Data on crystals that contain titanium: Debye temperature and linear thermal expansion coefficient at 300 K

The following data cover 9 crystals that contain titanium. Their Debye temperature and linear thermal expansion coefficient at 300 K were calculated with PBEsol, using VASP. The mean atomic mass is not a calculated result but follows from the formula.

| crystal | structure | elastic Debye temperature (K) | mean atomic mass (u) | linear thermal expansion at 300 K (×10⁻⁶/K) |
|---|---|---|---|---|
| TiNbH4 | P4/mmm | 555.15 | 24 | 4.5 |
| Ba2TiNbO6 | Fm-3m | 569.31 | 51 | 8.2 |
| Ti2VB6 | R-3m | 1195.34 | 24 | 4.9 |
| TiTaRh6 | Fm-3m | 491.09 | 106 | 7.5 |
| TiGaNi2 | Heusler | 394.59 | 59 | 12.0 |
| Ti4FeRe3 | Im-3m | 399.29 | 101 | 6.4 |
| ZrTiO4 | I4_1/amd | 503.75 | 34 | 2.8 |
| ScTiRu2 | P4/mmm | 448.41 | 74 | 7.9 |
| TiSi3C4 | P3m1 | 774.12 | 23 | 2.2 |

The highest Debye temperature in the table belongs to Ti2VB6, at 1195.34 K, and the lowest to TiGaNi2, at 394.59 K. Where the Debye temperature is higher, the mean atomic mass is generally lower. Compare TiTaRh6 with TiGaNi2: the Debye temperature is 491.09 K for TiTaRh6 and 394.59 K for TiGaNi2, so higher for TiTaRh6, whereas the mean atomic mass of TiTaRh6, 106 u, is higher than that of TiGaNi2, 59 u.